The volume per atom and density of crystals that contain zirconium

What follows is a table of 9 crystals that contain zirconium together with their volume per atom and density. The values are not measured but calculated, using PET-MAD-S 1.6 as implemented in UPET 0.3.1. Unlike the other columns, the mean atomic mass requires no calculation of this kind, since it is fixed by the formula alone.

| crystal | mean atomic mass (u) | volume per atom (Å³) | density (g/cm³) |
|---|---|---|---|
| Zr3GeO8 (Immm) | 39.5 | 11.935 | 5.50 |
| Zr2Ti4NbN7 (R-3m) | 40.3 | 10.457 | 6.41 |
| Ba3ZrTi2O9 (P4/mmm) | 49.5 | 13.473 | 6.10 |
| ZrS2 (I4_1/amd) | 51.8 | 23.957 | 3.59 |
| Zr2CN (Pnma) | 52.1 | 12.557 | 6.89 |
| ZrMoCS (P6_3mc) | 57.8 | 14.084 | 6.82 |
| ZrHfSi4 (Pmma) | 63.7 | 16.420 | 6.44 |
| Zr2Si (I4/mcm) | 70.2 | 19.582 | 5.95 |
| ZrGaNi (P-62m) | 73.2 | 15.634 | 7.78 |

The volumes per atom range from 10.457 Å³ for Zr2Ti4NbN7 up to 23.957 Å³ for ZrS2. Comparing the mean atomic mass with the volume per atom, one finds that the two mostly rise together, a higher mean atomic mass going with a larger volume per atom in most of the table.

Compare ZrGaNi and ZrS2. Although the mean atomic mass of ZrGaNi is higher (73.2 u against 51.8 u), its volume per atom (15.634 Å³) is smaller than the 23.957 Å³ of ZrS2. ZrS2 and Zr2CN have nearly the same mean atomic mass, 51.8 u and 52.1 u, but their volumes per atom differ clearly, at 23.957 Å³ and 12.557 Å³.